### On the Fermi velocities of crystals of space group P-3m1 that contain cobalt

Here we turn to 9 crystals of space group P-3m1 that contain cobalt. Their Fermi velocities, as listed in the table, come from calculations with r2SCAN performed in VASP 6.6.1. Before these calculations, all structures were relaxed with PBEsol. Only the mean atomic mass is independent of the calculations. It is obtained from the formula of each crystal.

```
crystal  mean atomic mass (u)  mean Fermi velocity (×10⁵ m/s)
CoAuSn2                 123.3                           6.768
CoAgSn2                 101.1                           5.833
CoPdSn2                 100.7                           6.836
CoCuSn2                  90.0                           5.956
CoNiSn2                  88.8                           6.031
CoNiSe2                  68.9                           3.409
Co2Cu                    60.5                           4.993
CoNi2                    58.8                           3.583
Al2Co                    37.6                           5.525
```

The table shows a general tendency for the Fermi velocity to rise with the mean atomic mass, even if individual crystals depart from it. The tendency is not without exceptions. Thus CoNiSe2 has a higher mean atomic mass than Al2Co (68.9 u against 37.6 u), yet its Fermi velocity is lower: 3.409 ×10⁵ m/s compared with 5.525 ×10⁵ m/s. No consistent trend appears in CoCuSn2 5.956 ×10⁵ m/s, CoAgSn2 5.833 ×10⁵ m/s, CoAuSn2 6.768 ×10⁵ m/s: going down the group, the Fermi velocity rises at some steps and falls at others.